For 13 films that contain oxygen, maximum atomic spin moment and electron affinity were calculated with PBEsol in Quantum ESPRESSO 7.5. The table sums up what came out.

\begin{tabular}{lrrrr}
\hline
crystal & crystal structure & film & max. spin moment of an atom (μB) & electron affinity (eV) \\
\hline
Li2VAlO4(100) & Pmmn & 4.0 Å & 1.40 & 2.2 \\
La2FeS2O2(010) & C2/m & 3.9 Å & 2.86 & 2.8 \\
SrNiO2(001) & Cmcm & 7.4 Å & 1.15 & 3.2 \\
YCrO3(100) & Pnma & 11.1 Å & 2.21 & 3.5 \\
Li2MnO2F(010) & Cc & 4.4 Å & 2.83 & 3.7 \\
LiMnPO4(100) & I-4 & 12.1 Å & 3.84 & 3.9 \\
MnWO4(001) & P2/c & 10.0 Å & 3.85 & 4.4 \\
Mg5Zn3Cu2O10(11-20) & – & 8 Å, Cu at the surface & 0.53 & 4.5 \\
ZnCoSO(11-20) & P3m1 & 3.4 Å & 2.21 & 4.9 \\
CaMnO3(100) & Pnma & 10.6 Å & 2.25 & 5.1 \\
NbFeO4(010) & Cmmm & 6.7 Å & 3.63 & 6.0 \\
MnO2(001) & Pnma & 9.2 Å & 2.40 & 6.2 \\
VCrO4(110) & Cmcm & 4.6 Å & 2.21 & 6.2 \\
\hline
\end{tabular}

For maximum atomic spin moment, the range runs from 0.53 μB for Mg5Zn3Cu2O10(11-20) up to 3.85 μB for MnWO4(001). We could not find any clear link between electron affinity and maximum atomic spin moment in these results. If we split the table, the 5 crystals that contain manganese come to 3.03 μB on average for maximum atomic spin moment, and the remaining ones to 2.02 μB.